For 13 crystals of space group Imm2, the minimum direct gaps were calculated with PBE. The calculations were run in FLEUR, and the results are collected in the table below. Structural relaxation preceded these calculations and was done with PBEsol. The mean atomic mass is determined by the formula and does not depend on the calculations.

| crystal | minimum direct gap (eV) | mean atomic mass (u) |
|---|---|---|
| Mg3Se2S | 2.8 | 43.82 |
| Al2GaP3 | 1.9 | 36.10 |
| Al3As2P | 1.6 | 43.63 |
| Al2GaAs3 | 1.4 | 58.08 |
| Si2SnC3 | 1.2 | 35.15 |
| Al2InAs3 | 1.1 | 65.59 |
| Al2GaSb3 | 0.9 | 81.49 |
| Ga3As2P | 0.9 | 65.00 |
| GaIn2P3 | 0.9 | 65.38 |
| Al2InSb2As | 0.6 | 81.20 |
| ZnCdHgTe3 | 0.3 | 126.86 |
| AlGaInSb3 | 0.2 | 96.13 |
| Zn2CdO3 | 0.2 | 48.53 |

In the sequence Al2GaP3 1.9 eV, Al2GaAs3 1.4 eV, Al2GaSb3 0.9 eV, each replacement down the group lowers the minimum direct gap. Crystals with a larger minimum direct gap tend to have a lower mean atomic mass. Al2GaSb3 and Zn2CdO3 run against this tendency. Al2GaSb3 has the larger minimum direct gap (0.9 eV against 0.2 eV), yet its mean atomic mass is higher (81.49 u against 48.53 u). Among the 3 entries that contain antimony, the mean minimum direct gap is 0.6 eV. Among the other entries, it is 1.2 eV.